Films that contain sulfur: ionisation energy, band gap and electron affinity

Data: ionisation energy, band gap and electron affinity of 8 films that contain sulfur, each value calculated in SIESTA with AM05. The crystal structures had been relaxed with r2SCAN beforehand.

```
crystal	crystal structure	film	ionisation energy (eV)	band gap (eV)	electron affinity (eV)
SrS(001)	rock salt	12.0 Å	4.2	2.574	1.61
Lu2S3(0001)	R-3c	6.0 Å	4.4	1.958	2.45
CdPbTeS(11-20)	R3m	6.3 Å	4.9	1.925	3.01
Cd5SeS4(11-20)	R3m	4.2 Å	5.8	2.388	3.43
Zn2Cd3Se2S3(11-20)	R3m	6.1 Å	5.8	2.066	3.74
Cd4TeS3(11-20)	R-3m	3.9 Å	5.2	1.271	3.89
Zn3SO2(110)	Cmc2_1	10.2 Å	6.3	1.919	4.38
AlGaS3(001)	C2/m	13.5 Å	6.2	1.524	4.70
```

The largest band gap belongs to SrS(001) (2.574 eV), the smallest band gap to Cd4TeS3(11-20) (1.271 eV). In most cases, a crystal whose electron affinity is larger has a smaller band gap. Cd5SeS4(11-20) and Lu2S3(0001) run against this tendency. Cd5SeS4(11-20) has the larger electron affinity, 3.43 eV against 2.45 eV, but its band gap, 2.388 eV, is larger than the 1.958 eV of Lu2S3(0001). The same deviation also occurs for Zn2Cd3Se2S3(11-20) and CdPbTeS(11-20). With 3.74 eV, Zn2Cd3Se2S3(11-20) has the larger electron affinity of the two (CdPbTeS(11-20): 3.01 eV), yet its band gap of 2.066 eV is larger than the 1.925 eV of CdPbTeS(11-20).